The data cover 6 crystals with the cubic Laves structure. Their density of states at the Fermi level and mean nearest-neighbour distance were computed in SIESTA at the PBEsol level. No calculation was needed for the mean atomic mass. The formula determines it.

\begin{tabular}{lrrr}
\hline
crystal & DOS at the Fermi level (states/eV per atom) & mean atomic mass (u) & mean nearest-neighbour distance (Å) \\
\hline
HfV2 & 2.20 & 93 & 2.7068 \\
HfNi2 & 0.61 & 99 & 2.5464 \\
TaZn2 & 0.35 & 104 & 2.6120 \\
HfMo2 & 0.50 & 123 & 2.8059 \\
NaAu2 & 0.22 & 139 & 2.9341 \\
HfW2 & 0.43 & 182 & 2.8229 \\
\hline
\end{tabular}

NaAu2 has the largest mean nearest-neighbour distance, with 2.9341 Å. HfNi2 has the smallest, with 2.5464 Å. In most cases, the crystal with the larger mean nearest-neighbour distance also has the higher mean atomic mass. Some pairs break this pattern. HfV2 and HfNi2 form an exception. The mean nearest-neighbour distance of HfV2 is 2.7068 Å, against 2.5464 Å for HfNi2. The mean atomic mass of HfV2 is 93 u, which is lower than the 99 u of HfNi2.